Computed heat capacity at 300 K, longitudinal speed of sound, entropy at 298 K and bulk modulus for crystals of space group P-43m

For 14 crystals of space group P-43m, the heat capacity at 300 K, longitudinal speed of sound, entropy at 298 K and bulk modulus were obtained from PBEsol calculations in VASP 6.6.1 and are collected in the following table.

| crystal | isobaric heat capacity at 300 K (J/(K·mol of atoms)) | longitudinal speed of sound (km/s) | entropy at 298 K (J/(K·mol of atoms)) | bulk modulus (GPa) |
|---|---|---|---|---|
| TaCu3Te4 | 24.21 | 3.1 | 39.90 | 36.50 |
| Mg4Ag4Sb3As | 24.76 | 3.9 | 39.40 | 69.15 |
| In3BP4 | 21.51 | 5.4 | 27.30 | 82.09 |
| Mg4Ni3AgSb4 | 24.24 | 4.8 | 33.22 | 85.47 |
| Be4SeS3 | 18.57 | 7.7 | 16.73 | 92.04 |
| YSc3Ni4Bi4 | 24.09 | 4.4 | 34.73 | 97.35 |
| In4AsN3 | 21.37 | 4.8 | 27.84 | 103.74 |
| Sc4Ni3PdSb4 | 23.67 | 5.4 | 30.92 | 113.59 |
| Y3ScPt4Sb4 | 24.29 | 4.4 | 37.49 | 113.70 |
| GaB3As4 | 19.48 | 6.6 | 20.34 | 115.17 |
| Zn4SO3 | 21.04 | 5.7 | 24.64 | 122.44 |
| AlB3P4 | 17.09 | 9.9 | 13.50 | 136.19 |
| Nb4Fe3RuSb4 | 23.17 | 5.7 | 28.50 | 183.92 |
| Nb4Fe4Sb3As | 22.97 | 6.0 | 27.21 | 188.41 |

In most cases, the longitudinal speed of sound is higher where the bulk modulus is higher. An exception is found for Y3ScPt4Sb4 and In3BP4. The bulk modulus of Y3ScPt4Sb4 is higher (113.70 GPa against 82.09 GPa), yet its longitudinal speed of sound is lower (4.4 km/s against 5.4 km/s). An additional counterexample is provided by Zn4SO3 relative to Be4SeS3. The higher bulk modulus is found for Zn4SO3 (122.44 GPa, as opposed to 92.04 GPa), while the longitudinal speed of sound of Zn4SO3, at 5.7 km/s, is lower than that of Be4SeS3 at 7.7 km/s. The highest bulk modulus in the table is found for Nb4Fe4Sb3As (188.41 GPa), and the lowest for TaCu3Te4 (36.50 GPa).